Calculated density of states near the Fermi level and work function of films with (100) faces

The table below lists the density of states near the Fermi level and work function of 10 films with (100) faces, calculated with TM in VASP 6.6.1. The geometries had been optimized with r2SCAN prior to the calculations reported here.

| crystal | crystal structure | film | DOS within 0.2 eV of the Fermi level (states/eV per atom) | work function (eV) |
|---|---|---|---|---|
| Sc2AlSi2(100) | P4/mbm | 19.6 Å | 0.449 | 3.57 |
| Zr2Sb(100) | I4/mmm | 6.1 Å | 1.464 | 3.64 |
| HfNbO4(100) | P-42_1m | 4.8 Å | 0.371 | 3.74 |
| LaCuAuGe2(100) | I-4m2 | 6.4 Å | 0.578 | 3.93 |
| Hf2TiN3(100) | P2_1/m | 10.8 Å | 0.408 | 3.98 |
| NbAl3(100) | I4/mmm | 3.8 Å | 0.917 | 4.21 |
| Ta2Ni3(100) | P4/nmm | 9.4 Å | 0.856 | 4.30 |
| ZnGaCuIr(100) | I-4m2 | 7.6 Å | 0.405 | 4.49 |
| Al4CoNiRu2(100) | I4/mmm | 10.4 Å | 0.625 | 4.86 |
| Pd8Mo(100) | I4/mmm | 8.2 Å | 1.224 | 4.90 |

The density of states near the Fermi level and the work function show no clear relation in this table. The density of states near the Fermi level ranges from 0.371 states/eV per atom for HfNbO4(100) to 1.464 states/eV per atom for Zr2Sb(100).